The following table gives calculated values of lattice parameter a and formation energy for 17 crystals of space group Pm that contain fluorine. All calculations used PET-MAD-S 1.6 and were run in UPET.

```
crystal	a (Å)	formation energy (eV/atom)
LuSbPNF2	7.0043	-1.7540
Na8Tl2Br2Cl7F	6.9803	-1.9362
Ba4ClF7	6.9117	-3.9812
Ca4Cl5F3	6.8955	-3.2418
Mo2Sn2N5F5	6.8223	-1.0442
Ca4BrClF6	6.6995	-3.8064
Na8Tl2Br2Cl3F5	6.4683	-2.2058
La2Y2N3F3	6.3920	-2.7468
MgPt3N3F3	6.3008	-0.5562
MgPdPt2N3F3	6.2546	-0.5853
MgPd3N3F3	6.1936	-0.4927
La4HN3F2	6.1594	-2.2505
Na8Tl2Br2ClF7	6.1560	-2.3659
Ca4ClF7	6.1366	-3.9767
LaLuY2N3F3	6.0793	-2.7612
Lu2Y2N3F3	5.8311	-2.7916
Mg4ClF7	5.3997	-3.5085
```

- The highest formation energy in the table belongs to MgPd3N3F3, with −0.4927 eV/atom. The lowest belongs to Ba4ClF7, with −3.9812 eV/atom.
- No clear trend connects the lattice parameter a with the formation energy for these crystals.
- For the 3 entries that contain calcium, the formation energy averages −3.6750 eV/atom. For all other entries it averages −2.0700 eV/atom.
- Compare La4HN3F2 and Ca4ClF7. Their lattice parameters a are close (6.1594 Å and 6.1366 Å), while their formation energies are not (−2.2505 eV/atom and −3.9767 eV/atom).